# Static permittivity and Poisson's ratio computed for a set of crystals that contain tin

We report the static permittivity and Poisson's ratio of 8 crystals that contain tin. All values were computed with PBEsol in VASP 6.6.1.

```
crystal                static relative permittivity  Poisson's ratio
ZnSnO3 (C2/m)                                 10.64           0.2812
HfSnS4 (I-4)                                   9.43           0.2482
TiPtSn (half-Heusler)                         25.29           0.3236
Mg4ZrSnO8 (P2/m)                              14.02           0.2594
Ge5SnN8 (I-4)                                 14.03           0.2863
Si3SnO8 (P2)                                  13.25           0.2646
BaZr2SnO6 (Pmm2)                              73.03           0.2924
Si3SnO8 (Cmmm)                                13.77           0.2438
```

- TiPtSn has the highest Poisson's ratio in the table, at 0.3236. Si3SnO8 (Cmmm) has the lowest, at 0.2438.
- In most cases, the crystals with a higher Poisson's ratio also have a higher static permittivity.
- ZnSnO3 and Mg4ZrSnO8 form an exception. ZnSnO3 leads in Poisson's ratio, with 0.2812 against 0.2594. Its static permittivity is lower nonetheless, with 10.64 against 14.02.